Here we collect 6 crystals of space group P-42m together with their Poisson's ratio, transverse speed of sound, elastic constant C44 and effective hole mass. Every value was calculated with PBE, using the unnamed code.

```
crystal,Poisson's ratio,transverse speed of sound (km/s),C44 (GPa),hole mass (mₑ)
Sc2HgS4,0.329,1.68,13,1.53
Y2ScAlN4,0.368,3.01,53,1.32
Al4SbAs2P,0.256,3.29,48,0.22
ScAlGa2N4,0.303,4.05,104,1.68
ScAlB2N4,0.350,4.65,49,1.56
GeSnC6,0.198,5.40,178,0.42
```

The elastic constant C44 ranges from 13 GPa for Sc2HgS4 up to 178 GPa for GeSnC6. Crystals with a higher elastic constant C44 mostly have a higher transverse speed of sound as well. One exception: Y2ScAlN4 has a higher elastic constant C44 than Al4SbAs2P (53 GPa against 48 GPa), while its transverse speed of sound is lower (3.01 km/s against 3.29 km/s).